Distance to the site's neighbours and change in volume per atom for a set of point defects in crystals that contain arsenic

The calculations used GFN1-xTB in tblite 0.8.0 and cover 10 point defects in crystals that contain arsenic. For each, the table gives the distance to the site's neighbours and change in volume per atom.

\begin{tabular}{lrrrr}
\hline
crystal & crystal structure & defect & mean distance to neighbours (Å) & change in volume (\%) \\
\hline
Al2AsP & P-3m1 & Sn-doped, cell of 48 atoms & 2.719 & -0.04 \\
AlGa2As3 & Cm & Zn-doped, cell of 24 atoms & 2.532 & 0.17 \\
In4AsP3 & Pm & N-doped, cell of 32 atoms & 2.299 & -2.72 \\
Al4BAs5 & R3m & Zn-doped, cell of 30 atoms & 2.494 & 0.66 \\
In5As2P3 & Imm2 & Pb-doped, cell of 30 atoms & 2.662 & 1.39 \\
InAs & wurtzite & 25\% Si & 2.443 & -6.92 \\
Al2In3As2P3 & R3m & 25\% Te & 2.848 & -0.43 \\
AlAs & wurtzite & Se-doped, cell of 36 atoms & 2.476 & 2.34 \\
GaAlAs2 & Cm & 6.25\% Se, −0.8\% biaxial strain in the (100) plane & 2.561 & 1.18 \\
Al3BAs2P2 & P3m1 & Pb-doped, cell of 32 atoms & 2.589 & 5.31 \\
\hline
\end{tabular}

We find no clear link between the change in volume per atom and the distance to the site's neighbours in this set. For the 7 crystals that contain aluminium, the mean change in volume per atom is 1.31 %. The remaining crystals average -2.75 %. The largest change in volume per atom in the table belongs to Pb-doped Al3BAs2P2, at 5.31 %, and the smallest change in volume per atom to InAs with 25% Si, at -6.92 %.